Results for films with (010) faces: work function and density of states near the Fermi level

The following 10 films with (010) faces were calculated with LDA. The program was SIESTA. The table shows their work function and density of states near the Fermi level. Each structure had first been relaxed with a different method, r2SCAN.

| crystal | crystal structure | film | work function (eV) | DOS within 0.2 eV of the Fermi level (states/eV per atom) |
|---|---|---|---|---|
| ZrHf3N4(010) | C2/m | 4.8 Å | 3.41 | 0.67 |
| HfTiN2(010) | Pmmn | 4.4 Å | 2.46 | 0.46 |
| NiSi(010) | Pmmn | 6.6 Å | 4.81 | 0.35 |
| TiPtGe2(010) | Pmc2_1 | 12.9 Å | 5.00 | 0.68 |
| TiTaAl2C4(010) | C2/m | 7.7 Å | 4.88 | 0.34 |
| HfTi2CN2(010) | Imm2 | 6.5 Å | 3.22 | 0.36 |
| MoAs2(010) | C2/m | 9.8 Å | 4.72 | 0.55 |
| TiAl4Co(010) | Amm2 | 9.8 Å | 4.14 | 0.68 |
| NiCuAgSn(010) | P2_1/m | 8.6 Å | 4.74 | 0.47 |
| Zr2Hf3N5(010) | Immm | 9.0 Å | 2.18 | 0.42 |

The table gives no sign of a clear link between the density of states near the Fermi level and the work function. Compare ZrHf3N4(010) and TiPtGe2(010). Their density of states near the Fermi level is nearly the same, 0.67 states/eV per atom and 0.68 states/eV per atom. Their work function, however, differs clearly: 3.41 eV and 5.00 eV.

We may divide the table into two groups. The 4 crystals that contain hafnium have a mean work function of 2.82 eV. The others have one of 4.71 eV. At the top of the range lies TiPtGe2(010), with a work function of 5.00 eV. At the bottom lies Zr2Hf3N5(010), with 2.18 eV.